Below are 9 point defects in crystals that contain molybdenum. Their change in volume per atom and maximum gap near the Fermi level come from optB88-vdW calculations run in CP2K.

\begin{tabular}{lrrrr}
\hline
crystal & crystal structure & defect & change in volume (\%) & max. gap near the Fermi level (eV) \\
\hline
WMoSe4 & P-6m2 & 6.25\% Sb & 1.7 & 0.9 \\
WMo3Se3S5 & Pm & Cl-doped, cell of 24 atoms & 0.2 & 0.5 \\
WMoSe3S & P3m1 & Br-doped, cell of 36 atoms & -0.2 & 0.5 \\
WMoS4 & Pmma & P-doped, cell of 24 atoms & -0.5 & 0.5 \\
WMoTeSe3 & Cm & As-doped, cell of 24 atoms & -0.6 & 0.6 \\
MoS2 & P6\_3/mmc & 12.5\% Nb, +1\% biaxial strain in the (0001) plane & -1.0 & 0.8 \\
Mo2SeS3 & P3m1 & P-doped, cell of 24 atoms & -1.2 & 0.3 \\
MoTeSe & P-6m2 & 12.5\% As, −0.75\% biaxial strain in the (0001) plane & -1.3 & 0.4 \\
Mo4Se5S3 & Cm & 10\% P & -1.4 & 0.4 \\
\hline
\end{tabular}

The maximum gap near the Fermi level is largest for WMoSe4 with 6.25% Sb (0.9 eV) and smallest for P-doped Mo2SeS3 (0.3 eV). The change in volume per atom and the maximum gap near the Fermi level tend to go together. A larger change in volume per atom usually comes with a larger maximum gap near the Fermi level. This does not hold for Cl-doped WMo3Se3S5 against MoS2 with 12.5% Nb. With 0.2 % its change in volume per atom is larger than the −1.0 % of MoS2 with 12.5% Nb, but its maximum gap near the Fermi level is smaller: 0.5 eV compared with 0.8 eV.